Density of states near the Fermi level and Fermi velocity of crystals of three elements

We calculated the density of states near the Fermi level and Fermi velocity of 15 crystals of three elements with PBE, using FLEUR, and collected the results in the table. Before these calculations, the structures had been relaxed with a different method, LDA. Unlike the other columns, the mean atomic mass comes from the chemical formula, not from the calculations.

```
crystal  structure  DOS within 0.2 eV of the Fermi level (states/eV per atom)  mean atomic mass (u)  mean Fermi velocity (×10⁵ m/s)
Li2AgSn    Heusler                                                        0.3                    60                          11.160
AgAu2Sn      P-6m2                                                        0.5                   155                           7.852
HgCdTe2     P4/mmm                                                        0.5                   142                           6.992
Zn2TeSe       R-3m                                                        0.3                    84                           6.445
WBrO2       P4/mmm                                                        0.4                    74                           5.837
ZrTiN2       P-6m2                                                        0.3                    42                           5.381
Al2CoCu     P4/mmm                                                        0.5                    44                           4.491
MnCrAl2    Heusler                                                        0.5                    40                           3.840
MnCrGa2    Heusler                                                        0.6                    62                           3.680
Ru2SbS        Pmm2                                                        0.5                    89                           3.638
Fe2NiCu         Cm                                                        0.8                    58                           3.217
Mn2CoPd       Pmmm                                                        1.5                    69                           2.536
AlCo2Mo    Heusler                                                        0.9                    60                           2.496
Mn2FeCo       Pmmm                                                        1.3                    56                           2.253
NiCuRh2         Cm                                                        1.5                    82                           2.056
```

The highest Fermi velocity in the table belongs to Li2AgSn (11.160 ×10⁵ m/s), the lowest to NiCuRh2 (2.056 ×10⁵ m/s). As a rule, the higher the Fermi velocity, the lower the density of states near the Fermi level, though not without exceptions. One pair that goes against it is AgAu2Sn (Fermi velocity 7.852 ×10⁵ m/s, density of states near the Fermi level 0.5 states/eV per atom) and ZrTiN2 (Fermi velocity 5.381 ×10⁵ m/s, density of states near the Fermi level 0.3 states/eV per atom). AgAu2Sn has the higher Fermi velocity, yet its density of states near the Fermi level is higher. Mean Fermi velocity: 2.944 ×10⁵ m/s for the 4 crystals that contain cobalt, 5.463 ×10⁵ m/s for all others.